# Crystals with the rutile structure: volume per atom and lattice parameter c

Here are volume per atom and lattice parameter c for 10 crystals with the rutile structure. All values come from SevenNet-l3i5 calculations run in SevenNet 0.13.0.

```
crystal  volume per atom (Å³)  c (Å)
RhO2                   10.845   3.13
TaO2                   12.012   2.89
NbO2                   12.234   2.92
SbO2                   13.921   3.38
TiS2                   19.945   3.44
NbS2                   20.554   3.35
OsSe2                  20.730   3.78
RuSn2                  24.142   3.34
RuPb2                  26.297   3.38
CaCl2                  29.255   4.17
```

The lattice parameter c runs from 2.89 Å for TaO2 up to 4.17 Å for CaCl2. In most cases the crystal with the larger lattice parameter c also has the larger volume per atom. Compare TiS2 with RuSn2: lattice parameter c is 3.44 Å and 3.34 Å, volume per atom is 19.945 Å³ and 24.142 Å³. So TiS2 has the larger lattice parameter c but the smaller volume per atom.